For 14 crystals that contain carbon I calculated the minimum direct gaps with LDA, using CP2K 2026.2. The results are in the table below. Structure relaxation was done earlier with HSE06+D3, and I kept those structures here. Mean atomic masses are not from the calculations but from the formulas.

```
crystal   structure  minimum direct gap (eV)  mean atomic mass (u)
H5C9SClO        P-1                     1.28                 11.57
H4C8N           P-1                     1.57                  8.78
H2C8SNF3        P-1                     2.40                 13.41
H3SeC4       P2_1/c                     2.52                 16.25
HC2          P2_1/c                     2.59                  8.34
H4SeC7         Pbca                     2.67                 13.92
H12C11S         P-1                     2.77                  7.34
H4CSN2       Pmc2_1                     3.30                  9.51
MgH6C2       P2_1/c                     3.60                  6.04
PbH9C3Cl     P2_1/m                     4.13                 20.55
ZnH6C2       P2_1/c                     4.46                 10.61
SnH9C3Cl     P2_1/m                     4.94                 14.23
H4CN2O         Pnma                     5.37                  7.51
SiH9C3Cl     P2_1/m                     6.51                  7.76
```

I see no clear relation between minimum direct gap and mean atomic mass in this table.